The volume per atom, elastic constant C12 and Young's modulus in this table come from CHGNet 0.3.0 calculations in the chgnet package and cover 13 crystals of two elements.

| crystal | structure | volume per atom (Å³) | C12 (GPa) | Young's modulus (GPa) |
|---|---|---|---|---|
| YAu | CsCl type | 23.568 | 70.1 | 22.04 |
| NaH | rock salt | 14.050 | 23.9 | 30.68 |
| ScAl2 | cubic Laves | 18.102 | 64.9 | 34.65 |
| CdSe | zinc blende | 29.872 | 44.0 | 37.50 |
| CuAu | P4/mmm | 14.968 | 121.6 | 46.55 |
| HfCo | CsCl type | 15.787 | 127.7 | 48.58 |
| HfRu | CsCl type | 17.114 | 194.2 | 58.87 |
| SiGe | rock salt | 17.503 | 71.8 | 61.73 |
| ScP | rock salt | 18.984 | 61.1 | 65.03 |
| VMn | CsCl type | 11.923 | 167.5 | 92.89 |
| AlRh | CsCl type | 13.570 | 126.2 | 121.40 |
| TiN | rock salt | 9.580 | 182.8 | 201.38 |
| TiC | rock salt | 10.172 | 190.8 | 274.15 |

Where the elastic constant C12 is higher, the Young's modulus is usually higher too. One case against the trend: for CuAu the elastic constant C12 is 121.6 GPa and the Young's modulus is 46.55 GPa, for ScP the elastic constant C12 is 61.1 GPa and the Young's modulus is 65.03 GPa. The higher elastic constant C12 here comes with the lower Young's modulus. HfRu and TiC are close in elastic constant C12, at 194.2 GPa and 190.8 GPa, yet their Young's moduli are 58.87 GPa and 274.15 GPa.